This table holds basal-plane Drude plasma energy and Poisson's ratio for 8 crystals of space group P3m1 that contain carbon, all calculated in the unnamed code at the r2SCAN level.

| crystal | basal-plane Drude plasma energy (eV) | Poisson's ratio |
|---|---|---|
| Ta3WC2 | 4.49 | 0.273 |
| HfNbCN | 2.65 | 0.263 |
| Hf2TiCN2 | 6.34 | 0.215 |
| NbMoCN | 3.59 | 0.249 |
| Hf2WCN2 | 4.54 | 0.242 |
| Ta3MoC2 | 4.11 | 0.274 |
| ZrHf2C2N | 5.84 | 0.191 |
| Hf2NbCN2 | 7.13 | 0.227 |

- Crystals with a higher basal-plane Drude plasma energy mostly have a lower Poisson's ratio.
- Ta3WC2 and NbMoCN go against this tendency. Ta3WC2 has the higher basal-plane Drude plasma energy (4.49 eV against 3.59 eV), yet its Poisson's ratio is higher: 0.273 against 0.249.
- The same break in the trend shows for Ta3MoC2 and HfNbCN. The basal-plane Drude plasma energy of Ta3MoC2 is higher, 4.11 eV against 2.65 eV, while its Poisson's ratio (0.274) is higher than that of HfNbCN (0.263).